Density of states near the Fermi level and formation energy across a set of crystals that contain tin

Below, 16 crystals that contain tin are compared by their density of states near the Fermi level and formation energy, each calculated with PBE+D3(BJ) as implemented in VASP 6.6.1.

```
crystal             DOS within 0.2 eV of the Fermi level (states/eV per atom)  formation energy (eV/atom)
MgHg2SnO5 (P3m1)                                                        0.481                     −0.9991
Hg2GeSnO5 (P3m1)                                                        0.172                     −0.9096
Nb2SnS6 (C2/m)                                                          0.230                     −0.8568
NbSnS4 (C2/m)                                                           0.411                     −0.7565
TaSn2Se2S4 (P-3m1)                                                      0.252                     −0.6074
TaSn2Se3S3 (Cm)                                                         0.216                     −0.5775
VSnSe4 (P3m1)                                                           0.427                     −0.4317
Cd2Sn2TeS3 (P3m1)                                                       0.065                     −0.3995
Pt2SnSe6 (P-3m1)                                                        0.171                     −0.3693
VSnTe4 (P-3m1)                                                          0.700                     −0.1480
CdSnTe2 (P-6m2)                                                         0.268                     −0.0604
AgSn3 (P-3m1)                                                           0.498                      0.0297
NiSnH3 (Cmcm)                                                           0.138                      0.1198
WSnSe2N2 (P4mm)                                                         0.410                      0.1453
CoSnH3 (Cmcm)                                                           0.394                      0.1600
SiSnSb2 (R3m)                                                           0.177                      0.2681
```

No obvious connection between the density of states near the Fermi level and the formation energy emerges from these values. At one end of the range sits VSnTe4, with a density of states near the Fermi level of 0.700 states/eV per atom. At the other end is Cd2Sn2TeS3, with 0.065 states/eV per atom. Hg2GeSnO5 and Pt2SnSe6 have nearly the same density of states near the Fermi level (0.172 states/eV per atom and 0.171 states/eV per atom), yet their formation energy values differ clearly, at −0.9096 eV/atom and −0.3693 eV/atom.